**Computed mean nearest-neighbour distance, work function and surface energy for films with (10-11) faces**

The table below lists the mean nearest-neighbour distance, work function and surface energy of 11 films with (10-11) faces, calculated with PBE in Quantum ESPRESSO 7.5.

<table>
<tr><th>crystal</th><th>crystal structure</th><th>film</th><th>mean nearest-neighbour distance (Å)</th><th>work function (eV)</th><th>surface energy (J/m²)</th></tr>
<tr><td>In(10-11)</td><td>R-3m</td><td>8.6 Å</td><td>3.26</td><td>3.9</td><td>0.28</td></tr>
<tr><td>Bi(10-11)</td><td>R-3m</td><td>15.1 Å</td><td>3.12</td><td>4.2</td><td>0.30</td></tr>
<tr><td>Sb(10-11)</td><td>R-3m</td><td>14.4 Å</td><td>2.96</td><td>4.5</td><td>0.31</td></tr>
<tr><td>GeSb2Te4(10-11)</td><td>R-3m</td><td>3.7 Å</td><td>2.92</td><td>4.9</td><td>0.31</td></tr>
<tr><td>In2Ag(10-11)</td><td>P-3m1</td><td>10.7 Å</td><td>2.89</td><td>4.0</td><td>0.48</td></tr>
<tr><td>AgAu(10-11)</td><td>R-3m</td><td>5.0 Å</td><td>2.78</td><td>5.0</td><td>0.81</td></tr>
<tr><td>GeBi2Te2S2(10-11)</td><td>R-3m</td><td>3.5 Å</td><td>2.66</td><td>4.3</td><td>0.23</td></tr>
<tr><td>Rh(10-11)</td><td>hcp</td><td>6.2 Å</td><td>2.65</td><td>5.0</td><td>2.12</td></tr>
<tr><td>SrAl2Si2(10-11)</td><td>P-3m1</td><td>13.1 Å</td><td>2.62</td><td>4.1</td><td>0.88</td></tr>
<tr><td>CaAl2Ge2(10-11)</td><td>P-3m1</td><td>9.7 Å</td><td>2.62</td><td>4.2</td><td>0.87</td></tr>
<tr><td>Cu3Pd2(10-11)</td><td>R-3m</td><td>9.3 Å</td><td>2.53</td><td>4.7</td><td>1.54</td></tr>
</table>

A higher surface energy tends to go with a smaller mean nearest-neighbour distance, although the relation is not strict. The tendency does not hold for Sb(10-11) and GeBi2Te2S2(10-11): Sb(10-11) has the higher surface energy of the two, 0.31 J/m² against 0.23 J/m², but its mean nearest-neighbour distance, 2.96 Å, is larger than that of GeBi2Te2S2(10-11), 2.66 Å. Among these crystals, In(10-11) shows the largest mean nearest-neighbour distance (3.26 Å), while Cu3Pd2(10-11) shows the smallest (2.53 Å).